### Computed mean nearest-neighbour distance, maximum zone-centre phonon frequency without LO shift and Fermi velocity across crystals that contain hydrogen

For 11 crystals that contain hydrogen, we calculated the mean nearest-neighbour distance, maximum zone-centre phonon frequency without LO shift and Fermi velocity using r2SCAN as implemented in VASP 6.6.1, and the results are collected here. Mean atomic masses are taken from the chemical formulas rather than from the calculations.

```
crystal  structure  mean atomic mass (u)  mean nearest-neighbour distance (Å)  max. phonon at Γ, no LO shift (cm⁻¹)  mean Fermi velocity (×10⁵ m/s)
VH       rock salt                 25.98                                 1.96                               1059.46                           2.866
CoH      rock salt                 29.97                                 1.84                                677.39                           4.029
YH2       fluorite                 30.31                                 2.25                               1133.07                           6.754
TiH       P4_2/mmc                 24.44                                 1.86                               1437.03                           2.779
LuH2      fluorite                 59.00                                 2.16                               1215.11                           7.696
TiH2      fluorite                 16.63                                 1.91                               1322.00                           1.968
ZrH       P4_2/mmc                 46.12                                 2.04                               1320.31                           3.899
GaSnPbH       P3m1                 99.16                                 2.16                               1354.40                           6.346
ScH2      fluorite                 15.66                                 2.07                               1225.70                           5.917
NbH         I4/mmm                 46.96                                 1.95                               1699.00                           5.681
VH2       fluorite                 17.65                                 1.81                               1392.62                           3.584
```

Crystals with a larger mean nearest-neighbour distance tend to have a higher Fermi velocity as well. An exception appears for VH and CoH, where VH has the larger mean nearest-neighbour distance (1.96 Å against 1.84 Å) but a lower Fermi velocity (2.866 ×10⁵ m/s against 4.029 ×10⁵ m/s). For VH and NbH, the mean nearest-neighbour distance is almost the same (1.96 Å and 1.95 Å), while the Fermi velocity differs markedly (2.866 ×10⁵ m/s and 5.681 ×10⁵ m/s).